The table lists the effective electron mass and volume per atom of 8 crystals that contain strontium, calculated with MS2 in VASP.

```
crystal             electron mass (mₑ)  volume per atom (Å³)
SrCaZr2O6 (I-42m)                0.895                  13.5
SrHf2PbO6 (P4/mmm)               0.794                  13.8
Sr2ZrHfO6 (C2/m)                 0.604                  13.7
SrAs2O6 (P-31m)                  0.445                  12.6
Sr2TiPbO6 (Amm2)                 0.419                  13.9
SrSb2O6 (P-31m)                  0.403                  14.6
SrBi2O6 (P-31m)                  0.390                  16.2
Sr2HfPbO6 (C2/m)                 0.390                  14.2
```

Replacing one element by the next one down its group lowers the effective electron mass each time: SrAs2O6 0.445 mₑ, SrSb2O6 0.403 mₑ, SrBi2O6 0.390 mₑ. Where the volume per atom is larger, the effective electron mass is usually smaller. SrHf2PbO6 has a larger volume per atom than SrAs2O6, 13.8 Å³ against 12.6 Å³, but a larger effective electron mass, 0.794 mₑ against 0.445 mₑ. This runs against the trend.